**Point defects in crystals that contain selenium: distance to the site's neighbours and change in volume per atom**

Here we collect 7 point defects in crystals that contain selenium and list their distance to the site's neighbours and change in volume per atom. All values were calculated with PBE+D3(BJ), using GPAW.

```
crystal   crystal structure                                                              defect  mean distance to neighbours (Å)  change in volume (%)
PtSnSe4               P-3m1                                          In-doped, cell of 24 atoms                           2.7335                  −1.6
Ga3Te2Se                 Cm                                                              25% As                           2.4751                  −5.6
NbWSeS3                P3m1                                                            8.33% Br                           2.5977                   0.0
Al2SeS                P-6m2                                                               25% P                           2.2565                  −1.1
ZrHf3Se8              P-3m1                                                             12.5% I                           2.9431                   2.4
Sn2SeS3                P3m1  Br-doped, +1% biaxial strain in the (0001) plane, cell of 24 atoms                           2.8795                   1.3
ZrSeS                  C2/m                                                               25% N                           2.0533                  −3.1
```

- You will see that change in volume per atom and distance to the site's neighbours tend to rise together: where the change in volume per atom is larger, the distance to the site's neighbours is mostly larger as well.
- The tendency does not hold everywhere. Take NbWSeS3 with 8.33% Br and In-doped PtSnSe4: NbWSeS3 with 8.33% Br has the larger change in volume per atom, 0.0 % against −1.6 %, but its distance to the site's neighbours of 2.5977 Å is smaller than the 2.7335 Å of In-doped PtSnSe4.
- The distance to the site's neighbours runs from 2.0533 Å for ZrSeS with 25% N up to 2.9431 Å for ZrHf3Se8 with 12.5% I.